This table gives calculated volume per atom, Fermi velocity and density for 10 crystals that contain rhodium. The calculations used optB88-vdW and were run in CP2K 2026.2. Unlike the other columns, the mean atomic mass needs no calculation. The formula gives it.

| crystal | volume per atom (Å³) | mean Fermi velocity (×10⁵ m/s) | density (g/cm³) | mean atomic mass (u) |
|---|---|---|---|---|
| Li2GaRh (F-43m) | 13.56 | 7.56 | 5.709 | 46.63 |
| MgRh (CsCl type) | 15.32 | 5.66 | 6.893 | 63.61 |
| Al2RhRu (Heusler) | 13.55 | 8.07 | 7.901 | 64.49 |
| YRh (CsCl type) | 20.10 | 4.74 | 7.924 | 95.91 |
| LiRh2As (Heusler) | 13.30 | 2.38 | 8.976 | 71.92 |
| GaRh (CsCl type) | 14.20 | 4.51 | 10.094 | 86.32 |
| NbRh (P4/mmm) | 16.01 | 5.96 | 10.152 | 97.91 |
| InRh (CsCl type) | 17.20 | 3.78 | 10.509 | 108.86 |
| RhRu (P-3m1) | 14.14 | 4.38 | 11.977 | 101.99 |
| Pt2Rh (I4/mmm) | 15.33 | 3.46 | 17.803 | 164.36 |

- By Fermi velocity, Al2RhRu comes out on top with 8.07 ×10⁵ m/s and LiRh2As at the bottom with 2.38 ×10⁵ m/s.
- Where the Fermi velocity is higher, the density is usually lower.
- RhRu and LiRh2As are an exception. RhRu has a higher Fermi velocity than LiRh2As (4.38 ×10⁵ m/s and 2.38 ×10⁵ m/s), but a higher density (11.977 g/cm³ and 8.976 g/cm³).